## Crystals of space group I4_1/a and their calculated static permittivity, lattice parameter a and electronic permittivity

Listed below are static permittivity, lattice parameter a and electronic permittivity for 8 crystals of space group I4_1/a. None of the values is measured, since all come from PBEsol calculations in VASP.

| crystal | static relative permittivity | a (Å) | electronic relative permittivity |
|---|---|---|---|
| KTcO4 | 5.80 | 5.65 | 2.82 |
| BaMoO4 | 10.08 | 5.58 | 3.68 |
| NaIO4 | 9.29 | 5.34 | 3.35 |
| CaTeO4 | 16.56 | 5.25 | 4.09 |
| LiLuF4 | 7.93 | 5.12 | 2.40 |
| YVO4 | 16.43 | 5.01 | 5.10 |
| LuVO4 | 16.62 | 4.96 | 5.36 |
| HfTiO4 | 31.21 | 4.92 | 5.86 |

Where the static permittivity is higher, the electronic permittivity is usually higher as well. The trend does not hold for CaTeO4 relative to YVO4. The static permittivity is higher for CaTeO4 (16.56) than for YVO4 (16.43). The electronic permittivity of CaTeO4 (4.09) is nonetheless lower than that of YVO4 (5.10). Of the crystals listed, HfTiO4 has the highest electronic permittivity, at 5.86. The lowest electronic permittivity belongs to LiLuF4, at 2.40.